Results for crystals that contain aluminium: mean nearest-neighbour distance and shear modulus

The table below lists the mean nearest-neighbour distance and shear modulus of 16 crystals that contain aluminium, all calculated with r2SCAN+D3(BJ)-ATM in the unnamed code.

```
crystal               mean nearest-neighbour distance (Å)  shear modulus (GPa)
AlAs (wurtzite)                                      2.45                   44
GaAlAs2 (P-4m2)                                      2.45                   47
Al3As2P (Cmc2_1)                                     2.39                   46
AlGaAsP (I2_12_12_1)                                 2.38                   51
Al3AsP2 (Cmc2_1)                                     2.38                   48
Al3AsP2 (Imm2)                                       2.38                   50
AlP (wurtzite)                                       2.36                   50
Ba2NbAlO6 (P4/mmm)                                   2.13                  115
Ba2TaAlO6 (P4/mmm)                                   2.13                  119
Al2PN (R3m)                                          2.02                   67
AlGaIn4N6 (Cm)                                       2.01                   72
AlIn2N3 (Cm)                                         2.00                   74
LiAlO2 (R-3m)                                        1.95                  120
MgZnAl4O8 (F-43m)                                    1.91                  109
ScAlO3 (R3c)                                         1.91                  111
Al2O3 (R-3c)                                         1.85                  168
```

On the whole, the shear modulus and the mean nearest-neighbour distance move in opposite directions: a higher shear modulus tends to come with a smaller mean nearest-neighbour distance. The trend breaks for Ba2TaAlO6 and AlIn2N3. Ba2TaAlO6 has a shear modulus of 119 GPa and AlIn2N3 one of 74 GPa, yet the mean nearest-neighbour distance is 2.13 Å for Ba2TaAlO6 and 2.00 Å for AlIn2N3, so larger for Ba2TaAlO6. Likewise, Ba2NbAlO6 has the higher shear modulus when set against AlGaIn4N6 (115 GPa and 72 GPa), yet its mean nearest-neighbour distance is larger, with 2.13 Å for Ba2NbAlO6 and 2.01 Å for AlGaIn4N6. Not every crystal in this list is necessarily one that can be made, since calculations of this kind don't show that, and some exist only on paper.